Band gap on the k-point mesh, maximum atomic spin moment and formation energy of crystals that contain sodium

I calculated the band gap on the k-point mesh, maximum atomic spin moment and formation energy of 8 crystals that contain sodium with PBE+U in VASP, and the table below lists the results. A gap below 0.1 eV counts as zero.

| crystal | structure | gap on the k-point mesh (eV) | max. spin moment of an atom (μB) | formation energy (eV/atom) |
|---|---|---|---|---|
| Na2La2Cr3O10 | Immm | 0.00 | 2.3 | -2.584 |
| BaNa4GdSi8 | Ima2 | 0.00 | 7.0 | -0.096 |
| Na4FeNi2O6 | C2/m | 0.72 | 3.0 | -1.379 |
| NaMnF4 | P2_1/c | 2.17 | 3.9 | -2.924 |
| NaMn3F7 | Imma | 2.47 | 4.7 | -2.916 |
| NaEuHf2F11 | I4/m | 3.19 | 6.7 | -4.019 |
| NaCrTl2F6 | Fm-3m | 3.57 | 2.9 | -2.705 |
| NaCrF4 | P2_1/c | 3.67 | 2.9 | -3.081 |

The band gap on the k-point mesh and the formation energy tend to move in opposite directions in this table, although a few rows break the pattern. NaCrTl2F6 and NaMnF4 do not fit the trend: band gap on the k-point mesh 3.57 eV against 2.17 eV, yet formation energy -2.705 eV/atom against -2.924 eV/atom, so the formation energy of NaCrTl2F6 is higher. Averaged over the 5 crystals that contain fluorine, the band gap on the k-point mesh is 3.01 eV. For the rest it is 0.24 eV.